### Calculated maximum shift of a host atom and outward shift of the neighbours of aluminium vacancies in crystals that contain nitrogen

Here 19 aluminium vacancies in crystals that contain nitrogen are compared by their maximum shift of a host atom and outward shift of the neighbours, each value calculated with PET-OMat-S as implemented in UPET.

<table>
<tr><th>crystal</th><th>crystal structure</th><th>defect</th><th>max. shift of a host atom (Å)</th><th>mean outward shift of neighbours (Å)</th></tr>
<tr><td>Al4InN5</td><td>R-3m</td><td>Al vacancy (site 2 of 2), cell of 39 atoms</td><td>0.09</td><td>0.089</td></tr>
<tr><td>ScAlInN3</td><td>P3m1</td><td>Al vacancy, cell of 23 atoms</td><td>0.17</td><td>0.145</td></tr>
<tr><td>Al2B3N5</td><td>Cm</td><td>Al vacancy (site 2 of 2), cell of 29 atoms</td><td>0.18</td><td>0.056</td></tr>
<tr><td>ScAl3N4</td><td>Pm-3m</td><td>Al vacancy, cell of 31 atoms</td><td>0.18</td><td>0.158</td></tr>
<tr><td>AlN</td><td>zinc blende</td><td>Al vacancy, cell of 53 atoms</td><td>0.19</td><td>0.189</td></tr>
<tr><td>Al3Ga2InN6</td><td>Cm</td><td>Al vacancy (site 2 of 3), cell of 23 atoms</td><td>0.22</td><td>0.211</td></tr>
<tr><td>Al2GaN3</td><td>P3m1</td><td>Al vacancy (site 1 of 4), cell of 47 atoms</td><td>0.22</td><td>0.214</td></tr>
<tr><td>GaAlN2</td><td>P3m1</td><td>Al vacancy (site 2 of 3), cell of 47 atoms</td><td>0.23</td><td>0.232</td></tr>
<tr><td>Al5InN6</td><td>Cm</td><td>Al vacancy (site 1 of 5), cell of 35 atoms</td><td>0.29</td><td>0.254</td></tr>
<tr><td>Al2InN3</td><td>P3m1</td><td>Al vacancy (site 3 of 4), cell of 47 atoms</td><td>0.30</td><td>0.215</td></tr>
<tr><td>ScAl2Ga3N6</td><td>Cm</td><td>Al vacancy (site 1 of 2), cell of 35 atoms</td><td>0.30</td><td>0.251</td></tr>
<tr><td>AlIn2N3</td><td>Cmc2_1</td><td>Al vacancy, cell of 23 atoms</td><td>0.36</td><td>0.320</td></tr>
<tr><td>Al2Ga3InN6</td><td>P3m1</td><td>Al vacancy (site 1 of 2), cell of 35 atoms</td><td>0.38</td><td>0.328</td></tr>
<tr><td>Al3PN2</td><td>P3m1</td><td>Al vacancy (site 6 of 6), cell of 35 atoms</td><td>0.42</td><td>0.408</td></tr>
<tr><td>Ta3Al3N8</td><td>Pm</td><td>Al vacancy (site 3 of 3), cell of 41 atoms</td><td>0.43</td><td>0.244</td></tr>
<tr><td>AlGaPN</td><td>Pmm2</td><td>Al vacancy, cell of 31 atoms</td><td>0.63</td><td>0.362</td></tr>
<tr><td>Al2Ga4PN5</td><td>P3m1</td><td>Al vacancy (next to 1 N), cell of 35 atoms</td><td>0.68</td><td>0.073</td></tr>
<tr><td>Al4In2P5N</td><td>Cm</td><td>Al vacancy (site 3 of 4), cell of 23 atoms</td><td>2.05</td><td>-0.633</td></tr>
<tr><td>Al5BP2N4</td><td>P3m1</td><td>Al vacancy (site 3 of 5), cell of 35 atoms</td><td>2.08</td><td>-0.174</td></tr>
</table>

At the top of the range stands the Al vacancy in Al3PN2, with an outward shift of the neighbours of 0.408 Å. At the bottom stands the Al vacancy in Al4In2P5N, with -0.633 Å. If the crystals are sorted by maximum shift of a host atom, the outward shift of the neighbours column does not follow in any clear way. For the Al vacancy in Al4In2P5N the maximum shift of a host atom is 2.05 Å, for the Al vacancy in Al5BP2N4 it is 2.08 Å, nearly equal. Their outward shift of the neighbours, however, is -0.633 Å and -0.174 Å respectively.